## Table of Fermi velocity, density of states near the Fermi level, density and volume per atom for crystals of space group Cmmm that contain molybdenum

I calculated the Fermi velocity, density of states near the Fermi level, density and volume per atom of 15 crystals of space group Cmmm that contain molybdenum with PBEsol, using Quantum ESPRESSO, and put the results in the table below.

| crystal | mean Fermi velocity (×10⁵ m/s) | DOS within 0.2 eV of the Fermi level (states/eV per atom) | density (g/cm³) | volume per atom (Å³) |
|---|---|---|---|---|
| Nb2WMo | 7.0 | 0.61 | 11.810 | 16.366 |
| TaNbMo2 | 6.3 | 0.67 | 11.842 | 16.327 |
| NbMo | 7.9 | 0.60 | 9.658 | 16.236 |
| TiNbMo2 | 4.1 | 1.05 | 8.705 | 15.865 |
| NbWMo2 | 7.5 | 0.45 | 12.264 | 15.864 |
| TaMo3 | 7.1 | 0.47 | 12.276 | 15.854 |
| NbMo3 | 7.1 | 0.49 | 10.024 | 15.768 |
| TiMo3 | 4.5 | 0.87 | 9.086 | 15.338 |
| AlMo | 6.6 | 0.57 | 6.851 | 14.898 |
| VMo | 5.4 | 0.85 | 8.668 | 14.071 |
| TaCo2Mo | 4.0 | 0.91 | 12.594 | 13.013 |
| NbCo2Mo | 4.1 | 0.92 | 9.825 | 12.960 |
| Co2WMo | 5.0 | 0.58 | 13.128 | 12.575 |
| TiCo2Mo | 3.4 | 1.04 | 8.710 | 12.472 |
| AlCo2Mo | 2.8 | 0.77 | 8.267 | 12.093 |

- Of all the entries, Nb2WMo comes out with the largest volume per atom (16.366 Å³), while the smallest volume per atom belongs to AlCo2Mo (12.093 Å³).
- As a rough trend, the entries with a larger volume per atom also have a higher Fermi velocity.
- I'd point to TiNbMo2 and AlMo as one exception. The volume per atom is 15.865 Å³ for TiNbMo2 and 14.898 Å³ for AlMo, while the Fermi velocity is 4.1 ×10⁵ m/s for TiNbMo2 and 6.6 ×10⁵ m/s for AlMo, so the Fermi velocity of TiNbMo2 is lower despite its larger volume per atom.
- I find almost equal volume per atom values for TiNbMo2 and NbWMo2, 15.865 Å³ and 15.864 Å³, but a clear gap in the Fermi velocity, 4.1 ×10⁵ m/s against 7.5 ×10⁵ m/s.